# Films that contain germanium: mean nearest-neighbour distance, work function and density of states at the Fermi level

I calculated the mean nearest-neighbour distance, work function and density of states at the Fermi level for 6 films that contain germanium with PBE, using the unnamed code, and put the results in the table below.

```
crystal,crystal structure,film,mean nearest-neighbour distance (Å),work function (eV),DOS at the Fermi level (states/eV per atom)
Ni2PdPtSi2Ge2(010),–,"12 Å, Pd at the surface",2.38,4.294,0.511
WSiGe(110),I4mm,9.3 Å,2.56,4.392,0.616
NiRuGe2(100),P2_1,4.8 Å,2.43,4.472,0.450
TiGe(0001),P6_3/mmc,12.7 Å,2.53,4.515,0.404
NiPtSiGe(010),Pmc2_1,17.9 Å,2.38,4.677,0.475
PtW3Si3Ge2(110),–,"14 Å, Pt at the surface",2.61,4.974,0.441
```

Broadly, the crystals with a larger work function are the ones with a lower density of states at the Fermi level, though there are exceptions. A case that breaks the pattern is WSiGe(110). Its work function is larger than that of Ni2PdPtSi2Ge2(010) (4.392 eV vs. 4.294 eV), and still its density of states at the Fermi level is higher, 0.616 states/eV per atom against 0.511 states/eV per atom for Ni2PdPtSi2Ge2(010). The work function ranges from 4.294 eV for Ni2PdPtSi2Ge2(010) up to 4.974 eV for PtW3Si3Ge2(110).